Here are 11 crystals of space group P3m1. For each one the table gives the minimum optical phonon frequency and volume per atom. These are calculated values, from PET-MAD-S 1.6+D3(BJ) runs in UPET.

<table>
<tr><th>crystal</th><th>min. optical phonon at Γ (cm⁻¹)</th><th>volume per atom (Å³)</th></tr>
<tr><td>TiPbN2</td><td>79.02</td><td>16.7</td></tr>
<tr><td>CsRbTiF6</td><td>62.24</td><td>16.9</td></tr>
<tr><td>CrWSe2S2</td><td>20.80</td><td>18.5</td></tr>
<tr><td>HfPbN2</td><td>58.61</td><td>19.2</td></tr>
<tr><td>ZrPbN2</td><td>69.05</td><td>19.5</td></tr>
<tr><td>Hf2Se3S</td><td>18.91</td><td>24.3</td></tr>
<tr><td>SiGe2Sn</td><td>42.03</td><td>24.8</td></tr>
<tr><td>CdHgSeS</td><td>29.58</td><td>27.0</td></tr>
<tr><td>Al3Ga5Te8</td><td>12.18</td><td>30.5</td></tr>
<tr><td>AlIn2Sb3</td><td>33.36</td><td>32.5</td></tr>
<tr><td>ZnHgBiI</td><td>17.77</td><td>34.9</td></tr>
</table>

Crystals with a higher minimum optical phonon frequency tend to have a smaller volume per atom. The rule is not strict. SiGe2Sn is an exception. Its minimum optical phonon frequency is higher than that of CrWSe2S2 (42.03 cm⁻¹ against 20.80 cm⁻¹). Yet its volume per atom is larger: 24.8 Å³ against 18.5 Å³. The series TiPbN2 79.02 cm⁻¹, ZrPbN2 69.05 cm⁻¹, HfPbN2 58.61 cm⁻¹ changes one element at a time, down a single group. The minimum optical phonon frequency drops steadily along it.